# Crystals of space group P-6m2: formation energy, mean nearest-neighbour distance and density

This screening covers 12 crystals of space group P-6m2. For each crystal, the formation energy, mean nearest-neighbour distance and density were computed at the PBE level using VASP.

| crystal | formation energy (eV/atom) | mean nearest-neighbour distance (Å) | density (g/cm³) |
|---|---|---|---|
| HfIn2CdO6 | −1.79 | 2.09 | 7.1 |
| Na2AgSbO4 | −1.03 | 2.12 | 4.6 |
| ErCo4Si | −0.33 | 2.46 | 8.7 |
| Ta4AlGeC2 | −0.52 | 2.34 | 12.2 |
| Ti6AlSiC4 | −0.85 | 2.22 | 4.3 |
| BeGa2P2S | −0.02 | 2.27 | 3.4 |
| Al3Cu3Ir2 | −0.34 | 2.47 | 9.2 |
| LuYIr6B2C2 | −0.29 | 2.37 | 15.2 |
| TaNb6C7 | −0.21 | 2.27 | 8.4 |
| MgAu4Ge | −0.19 | 2.74 | 13.5 |
| Na6CO | 0.16 | 2.54 | 1.9 |
| Ag2BiSb | 0.08 | 2.88 | 9.0 |

Crystals with a higher formation energy tend to have a larger mean nearest-neighbour distance. The trend is not strict. An example against the trend is BeGa2P2S. Its formation energy of −0.02 eV/atom exceeds the −0.34 eV/atom of Al3Cu3Ir2. Its mean nearest-neighbour distance of 2.27 Å is nonetheless smaller than that of Al3Cu3Ir2, which is 2.47 Å. Averaged over the 3 crystals that contain oxygen, the formation energy is −0.89 eV/atom. Averaged over the rest, it is −0.30 eV/atom.